# Calculated outward shift of the neighbours and maximum shift of a host atom for point defects in crystals that contain yttrium

Each of the 15 point defects in crystals that contain yttrium in the table has its outward shift of the neighbours and maximum shift of a host atom listed, as calculated with r2SCAN in the unnamed plane-wave code.

```
crystal	crystal structure	defect	mean outward shift of neighbours (Å)	max. shift of a host atom (Å)
YSc2In2N5	C2/m	In-on-Sc antisite, cell of 30 atoms	0.050	0.1
Th3Y	Cu3Au type	Y vacancy, cell of 31 atoms	-0.075	0.1
YSc4N5	C2/m	Sc vacancy (site 2 of 2), cell of 49 atoms	0.175	0.2
YAlRu3Si	P-6m2	Ru-on-Al antisite, cell of 36 atoms	-0.004	0.0
Y4Sn3	I-43d	Sn-on-Y antisite, cell of 28 atoms	-0.007	0.3
YSn3	Cu3Au type	Y-on-Sn antisite, cell of 32 atoms	0.016	0.2
LaYTa2O8	C2	Ta vacancy (site 1 of 2), cell of 23 atoms	-0.504	1.8
YSiTe3	–	Si vacancy, sheet, cell of 39 atoms	-0.541	1.5
LuYB4C4	P4/m	Y-on-Lu antisite, cell of 40 atoms	0.015	0.0
YB6	Pm-3m	Y vacancy, cell of 27 atoms	-0.011	0.0
YAl2	cubic Laves	Y vacancy, cell of 47 atoms	-0.014	0.2
Y4Bi3Sb	Pm-3m	Bi-on-Sb antisite, cell of 32 atoms	0.028	0.0
YRh	CsCl type	Y vacancy, cell of 31 atoms	0.090	0.2
Y3Sc4N7	C2/m	Y vacancy (site 1 of 2), cell of 41 atoms	0.159	0.2
YIn3N4	Pm-3m	In-on-Y antisite, cell of 32 atoms	-0.043	0.0
```

- For the outward shift of the neighbours, the two ends of the table are the Si vacancy in YSiTe3 at −0.541 Å and the Sc vacancy in YSc4N5 at 0.175 Å.
- For these crystals, the outward shift of the neighbours and the maximum shift of a host atom show no evident connection.
- Averaged over the 3 crystals that contain scandium, the outward shift of the neighbours is 0.128 Å, against −0.088 Å for the rest.